The 17 crystals of space group C2 that contain nitrogen in the table below were treated with PBEsol in the unnamed plane-wave code, and their calculated formation energy, volume per atom and band gap are listed.

| crystal | formation energy (eV/atom) | volume per atom (Å³) | band gap (eV) |
|---|---|---|---|
| Li2Nb2N3F3 | −1.847 | 11.633 | 1.51 |
| Zr3Hf2VN6 | −1.750 | 11.189 | 0.00 |
| LiNb2AgN3F3 | −1.552 | 12.884 | 1.25 |
| HfNbCN | −1.222 | 11.282 | 0.00 |
| Nb2Ag2N3F3 | −1.220 | 12.741 | 1.20 |
| TiMoN2 | −1.135 | 9.581 | 0.00 |
| TiMoN | −0.962 | 11.797 | 0.00 |
| Ca3Mg3N4 | −0.757 | 14.922 | 0.75 |
| NbW2CN2 | −0.637 | 10.313 | 0.00 |
| Al3InAs2N2 | −0.572 | 16.600 | 0.87 |
| NaLi3H8N4 | −0.506 | 8.831 | 2.59 |
| Al2Ga4P5N | −0.462 | 18.296 | 0.87 |
| Na3LiH8N4 | −0.427 | 10.586 | 2.04 |
| Ta2Zn3CdN6 | −0.398 | 11.894 | 1.44 |
| Ga3In2As3N2 | −0.171 | 19.155 | 0.00 |
| SiGe3Sn2N8 | −0.148 | 12.095 | 1.29 |
| Ge3Sn3N8 | 0.086 | 12.908 | 0.56 |

Averaged over the 4 crystals that contain lithium, the band gap is 1.85 eV. For the other crystals the mean is 0.54 eV. The band gap gives no useful indication of the formation energy for the crystals listed here.

The band gaps obtained with PBEsol generally underestimate those found by experiment. Calculations of this kind do not show whether all of these crystals can be made, and some of them exist only on paper.